The table lists the mean nearest-neighbour distance and band gap of 12 single layers that contain selenium, all calculated with PBE in GPAW.

```
crystal	mean nearest-neighbour distance (Å)	band gap (eV)
Re2SeS3	2.4191	0.0
ZrPt3SeS7	2.4205	1.0
ScBiTe2Se	2.9344	1.1
ZnPt3Se4	2.4718	0.3
Zr3TiTe4Se4	2.7034	0.0
AlGa4InSe6	2.4921	1.8
Au2TeSe2	2.6895	0.0
InAuSe2	2.6020	0.0
Mo4TeSe7	2.5567	1.4
Ta4SeO	2.5114	0.0
GaIn2Se2S	2.5369	1.5
Ge3Se4S2	2.5017	0.0
```

Of all entries, ScBiTe2Se shows the largest mean nearest-neighbour distance and Re2SeS3 the smallest, with 2.9344 Å and 2.4191 Å respectively. In this table, the mean nearest-neighbour distance and the band gap show no clear relation. ZnPt3Se4 and AlGa4InSe6 have nearly the same mean nearest-neighbour distance (2.4718 Å and 2.4921 Å) but clearly different band gaps: 0.3 eV and 1.8 eV.